## Results for crystals of three elements: Young's modulus and elastic constant C13

Calculations with PET-MAD-S 1.6+D3(BJ), performed in UPET, provide the Young's modulus and elastic constant C13 of the 15 crystals of three elements tabulated below. The mean atomic mass is obtained from the formula of each compound and is therefore not an outcome of the calculations.

<table>
<tr><th>crystal</th><th>structure</th><th>Young's modulus (GPa)</th><th>C13 (GPa)</th><th>mean atomic mass (u)</th></tr>
<tr><td>Mg3ZnI8</td><td>P-3m1</td><td>28.5</td><td>5.32</td><td>96</td></tr>
<tr><td>YAgSe2</td><td>P3m1</td><td>36.4</td><td>41.95</td><td>89</td></tr>
<tr><td>In2TeSe</td><td>R3m</td><td>36.6</td><td>12.55</td><td>109</td></tr>
<tr><td>GaAsS4</td><td>I-4</td><td>42.2</td><td>26.63</td><td>45</td></tr>
<tr><td>Bi4Te3Se3</td><td>R-3m</td><td>45.0</td><td>22.18</td><td>146</td></tr>
<tr><td>Y5AlP6</td><td>P-6m2</td><td>46.4</td><td>26.46</td><td>55</td></tr>
<tr><td>ZrSn3Se8</td><td>P-3m1</td><td>49.5</td><td>13.91</td><td>90</td></tr>
<tr><td>In7Sb4P3</td><td>R3m</td><td>59.7</td><td>31.86</td><td>99</td></tr>
<tr><td>RbLaF4</td><td>R-3m</td><td>65.1</td><td>25.45</td><td>50</td></tr>
<tr><td>Zn4Te3Se</td><td>R3m</td><td>65.4</td><td>29.82</td><td>90</td></tr>
<tr><td>AlGa2As3</td><td>I-4m2</td><td>101.4</td><td>49.25</td><td>65</td></tr>
<tr><td>PbTiO3</td><td>P4mm</td><td>123.0</td><td>69.95</td><td>61</td></tr>
<tr><td>Ru4Si3Ge</td><td>R3</td><td>192.2</td><td>105.08</td><td>70</td></tr>
<tr><td>ScInO3</td><td>R32</td><td>203.6</td><td>119.19</td><td>42</td></tr>
<tr><td>Al5AsN4</td><td>I-4</td><td>252.3</td><td>130.71</td><td>27</td></tr>
</table>

The elastic constant C13 and the Young's modulus show a broad tendency to go together. Crystals with a higher elastic constant C13 mostly also have a higher Young's modulus. Against this tendency, YAgSe2 has a higher elastic constant C13 than ZrSn3Se8 (41.95 GPa and 13.91 GPa) but a lower Young's modulus (36.4 GPa and 49.5 GPa). The elastic constant C13 ranges from 5.32 GPa for Mg3ZnI8 to 130.71 GPa for Al5AsN4.